# Calculated band gap, volume per atom and effective electron mass for crystals that contain zirconium

Below are the band gap, volume per atom and effective electron mass of 7 crystals that contain zirconium. Each value comes from an LDA calculation carried out in SIESTA.

| crystal | structure | band gap (eV) | volume per atom (Å³) | electron mass (mₑ) |
|---|---|---|---|---|
| ZrHfO4 | P2_1 | 3.7 | 11.205 | 1.287 |
| BaZrO3 | I4/mcm | 3.2 | 14.320 | 0.475 |
| BaSrZr2O6 | P4/mmm | 3.1 | 14.088 | 0.462 |
| PbZrO3 | P4mm | 2.1 | 14.129 | 0.310 |
| ZrTi2Pb3O9 | Cmmm | 2.0 | 12.575 | 0.649 |
| ZrPtGe | half-Heusler | 1.3 | 18.934 | 1.100 |
| ZrHfS4 | P4/nbm | 0.6 | 19.523 | 0.504 |

Crystals with a larger band gap tend to have a smaller volume per atom. One exception is BaZrO3, which has a larger band gap than ZrTi2Pb3O9 (3.2 eV against 2.0 eV) but a larger volume per atom (14.320 Å³ against 12.575 Å³).